Computed minimum direct gap, mean nearest-neighbour distance, electron affinity and surface energy in films that contain barium

Shown below are 8 films that contain barium with their minimum direct gap, mean nearest-neighbour distance, electron affinity and surface energy. All values were calculated with PBE using GPAW.

| crystal | crystal structure | film | minimum direct gap (eV) | mean nearest-neighbour distance (Å) | electron affinity (eV) | surface energy (J/m²) |
|---|---|---|---|---|---|---|
| Ba2Te3(110) | I4_1md | 7.0 Å | 0.7 | 3.158 | 3.425 | 0.32 |
| BaF2(111) | fluorite | 3.6 Å | 5.6 | 2.701 | 1.478 | 0.31 |
| BaAg2S2(11-20) | P-3m1 | 6.6 Å | 1.2 | 2.658 | 2.864 | 0.39 |
| Ba2Sn(010) | Pnma | 11.4 Å | 0.2 | 3.475 | 2.230 | 0.44 |
| BaAl2P2(11-20) | P6_3/mmc | 4.0 Å | 1.0 | 2.478 | 2.242 | 0.46 |
| BaAg2SnSe4(010) | I222 | 7.7 Å | 1.5 | 2.640 | 4.092 | 0.14 |
| BaClF(100) | P4/nmm | 4.4 Å | 5.6 | 2.736 | 1.829 | 0.28 |
| BaSnF6(11-20) | R-3 | 7.6 Å | 5.3 | 2.087 | 4.025 | 0.14 |

On the whole, the crystals whose surface energy is higher are those whose minimum direct gap is smaller. One counterexample is BaF2(111), whose surface energy of 0.31 J/m² is higher than that of BaAg2SnSe4(010) (0.14 J/m²), although its minimum direct gap, 5.6 eV, is larger than the 1.5 eV of BaAg2SnSe4(010). Grouping the table shows a mean minimum direct gap of 5.5 eV among the 3 crystals that contain fluorine and of 0.9 eV among the remainder.